For 9 point defects in crystals that contain arsenic, the defect formation energy and maximum gap near the Fermi level were calculated with PBEsol, using GPAW. The results are given in the table below.

| crystal | crystal structure | defect | defect formation energy (eV) | max. gap near the Fermi level (eV) |
|---|---|---|---|---|
| NaAs3H2O9 | P-1 | As vacancy (site 1 of 3), cell of 29 atoms | 7.9 | 1.2 |
| Al2SbAs | C222 | Al vacancy (site 1 of 2), cell of 23 atoms | 2.9 | 0.7 |
| MgSiAs2 | I-42d | Si-on-Mg antisite, cell of 32 atoms | 2.5 | 0.2 |
| AlGaSbAs | R3m | Al interstitial, cell of 29 atoms | 2.0 | 0.5 |
| GaIn2As3 | I-4m2 | As-on-Ga antisite, cell of 30 atoms | 1.7 | 0.4 |
| K4Na4AsPCl2 | Pm | Na vacancy (next to 3 Cl and 1 P), cell of 23 atoms | 0.5 | 0.3 |
| AlGa2As3 | Imm2 | Ga-on-Al antisite, cell of 30 atoms | 0.2 | 0.8 |
| Al2AsP | R3m | Li interstitial, cell of 29 atoms | 0.2 | 1.2 |
| AlInAsP | P3m1 | Al-on-In antisite, cell of 36 atoms | −0.7 | 0.9 |

No clear connection between the maximum gap near the Fermi level and the defect formation energy can be seen among these crystals. The defects are neutral, and their energies refer to atoms exchanged with the pure elements.